Calculated density of states near the Fermi level, surface energy and work function for films that contain selenium

Let us work through a set of 12 films that contain selenium. Their density of states near the Fermi level, surface energy and work function were calculated with CP2K 2026.2 at the PBE level and are listed below.

| crystal | crystal structure | film | DOS within 0.2 eV of the Fermi level (states/eV per atom) | surface energy (J/m²) | work function (eV) |
|---|---|---|---|---|---|
| CuSe2(010) | Pnnm | 12.5 Å | 0.54 | 0.136 | 5.256 |
| MnFeSe2(11-20) | P-3m1 | 3.8 Å | 0.77 | 0.143 | 5.245 |
| GaSe(10-10) | NiAs type | 9.9 Å | 0.31 | 0.286 | 4.965 |
| ZnNiSe2(11-20) | R-3m | 3.6 Å | 1.17 | 0.331 | 4.909 |
| CoPdSeO(11-20) | R3m | 4.8 Å | 1.06 | 0.555 | 4.898 |
| Nb2Se3(010) | P2_1/m | 6.9 Å | 0.46 | 0.740 | 4.854 |
| PdSe2(001) | Pa-3 | 9.3 Å | 0.47 | 0.208 | 4.843 |
| PdSe(11-20) | NiAs type | 3.9 Å | 1.08 | 0.361 | 4.735 |
| RhSe2(001) | Pa-3 | 9.1 Å | 0.53 | 0.420 | 4.723 |
| Ti3Se4(0001) | P6_3/m | 8.9 Å | 0.84 | 0.763 | 4.487 |
| TiSe(001) | Pnma | 6.2 Å | 0.96 | 0.782 | 4.087 |
| Ti2SeS(100) | Imm2 | 10.0 Å | 0.74 | 1.356 | 3.736 |

If we sort by work function, CuSe2(010) comes out on top with 5.256 eV and Ti2SeS(100) ends up last with 3.736 eV. Now compare work function with surface energy. On the whole, the crystals with a larger work function are the ones whose surface energy is lower. An exception appears with ZnNiSe2(11-20) and PdSe2(001). Although ZnNiSe2(11-20) has the larger work function (4.909 eV against 4.843 eV), its surface energy of 0.331 J/m² is higher than the 0.208 J/m² of PdSe2(001). The mean work function is 4.103 eV for the 3 crystals that contain titanium and 4.936 eV for those that do not. Nb2Se3(010) and PdSe2(001) are close in work function (4.854 eV and 4.843 eV) and still differ clearly in surface energy (0.740 J/m² and 0.208 J/m²).